Crystals that contain scandium, calculated bulk modulus, band gap and mean nearest-neighbour distance

The following table contains calculated values of the bulk modulus, band gap and mean nearest-neighbour distance for 13 crystals that contain scandium. The calculations were carried out in Quantum ESPRESSO with LDA. The mean atomic mass is determined by the formula alone and does not come from the calculations.

| crystal | bulk modulus (GPa) | mean atomic mass (u) | band gap (eV) | mean nearest-neighbour distance (Å) |
|---|---|---|---|---|
| ScCd (CsCl type) | 86.27 | 78.68 | 0.0 | 2.97 |
| ScAu (CsCl type) | 127.74 | 120.96 | 0.0 | 2.87 |
| LaSc3As4 (Pm-3m) | 86.72 | 71.68 | 0.0 | 2.79 |
| ScAs (rock salt) | 99.95 | 59.94 | 0.0 | 2.68 |
| ScAlCu2 (Heusler) | 131.71 | 49.76 | 0.0 | 2.62 |
| LaSc3N (Pm-3m) | 85.64 | 57.56 | 0.0 | 2.46 |
| YScInN3 (P3m1) | 197.70 | 48.45 | 1.1 | 2.28 |
| YScGaN3 (P3m1) | 206.36 | 40.93 | 0.7 | 2.22 |
| BaScO2F (P4/mmm) | 141.67 | 46.66 | 3.1 | 2.22 |
| Sc2AlInN4 (P2/m) | 226.54 | 35.97 | 1.3 | 2.16 |
| Ba2ScGaO4F2 (I4/mmm) | 145.56 | 49.13 | 3.5 | 2.15 |
| ScAlGa2N4 (Cmmm) | 245.91 | 33.43 | 0.4 | 2.06 |
| ScAlCu2O4 (P-3m1) | 173.86 | 32.88 | 2.1 | 1.86 |

As a rule, the crystals with the larger mean nearest-neighbour distance are also those with the higher mean atomic mass. YScGaN3 and Ba2ScGaO4F2 run against this tendency. Although YScGaN3 has the larger mean nearest-neighbour distance (2.22 Å, compared with 2.15 Å for Ba2ScGaO4F2), its mean atomic mass of 40.93 u is lower than the 49.13 u of Ba2ScGaO4F2. In this set, the mean nearest-neighbour distance is largest for ScCd and smallest for ScAlCu2O4, with values of 2.97 Å and 1.86 Å. Band gaps calculated with LDA are usually smaller than measured ones.